**Selenium vacancies, calculated defect formation energy, outward shift of the neighbours and maximum shift of a host atom**

In the table below, 9 selenium vacancies are listed together with their defect formation energy, outward shift of the neighbours and maximum shift of a host atom, which were calculated with MACE-MPA-0+D3(BJ) using MACE.

| crystal | crystal structure | defect | defect formation energy (eV) | mean outward shift of neighbours (Å) | max. shift of a host atom (Å) |
|---|---|---|---|---|---|
| Sn2Se3S | P3m1 | Se vacancy (site 1 of 3), cell of 23 atoms | 1.42 | 0.05 | 0.56 |
| Mo2TeSe2S | P3m1 | Se vacancy (site 2 of 2), cell of 23 atoms | 2.99 | -0.01 | 0.04 |
| Bi4Se3 | R-3m | Se vacancy (6-fold site), cell of 27 atoms | 2.18 | -0.20 | 0.22 |
| Hf2SeS3 | P3m1 | Se vacancy, cell of 23 atoms | 3.14 | 0.11 | 0.12 |
| ZrSeS | Imma | Se vacancy, cell of 23 atoms | 2.25 | 0.28 | 0.33 |
| ZrHf3Se3S5 | Cm | Se vacancy (site 2 of 3), cell of 23 atoms | 3.24 | 0.11 | 0.13 |
| W4Se3S5 | Cm | Se vacancy (site 2 of 3), cell of 23 atoms | 2.89 | -0.04 | 0.10 |
| WMoSe2S2 | P3m1 | Se vacancy (site 3 of 4), cell of 35 atoms | 2.62 | -0.02 | 0.13 |
| Mo2Se3S | P-6m2 | Se vacancy (site 2 of 3), cell of 35 atoms | 2.74 | 0.00 | 0.05 |

In this set, the maximum shift of a host atom is largest for the Se vacancy in Sn2Se3S and smallest for the Se vacancy in Mo2TeSe2S, with values of 0.56 Å and 0.04 Å. For most entries, a higher defect formation energy is accompanied by a smaller maximum shift of a host atom. This does not hold for the Se vacancy in ZrHf3Se3S5 and the Se vacancy in Mo2Se3S. The defect formation energy of the Se vacancy in ZrHf3Se3S5 is higher (3.24 eV against 2.74 eV), but its maximum shift of a host atom is larger (0.13 Å against 0.05 Å). The mean maximum shift of a host atom is 0.07 Å among the 3 crystals that contain molybdenum and 0.24 Å among those that do not.

Defect energies are for neutral defects, with atoms exchanged with the pure elements.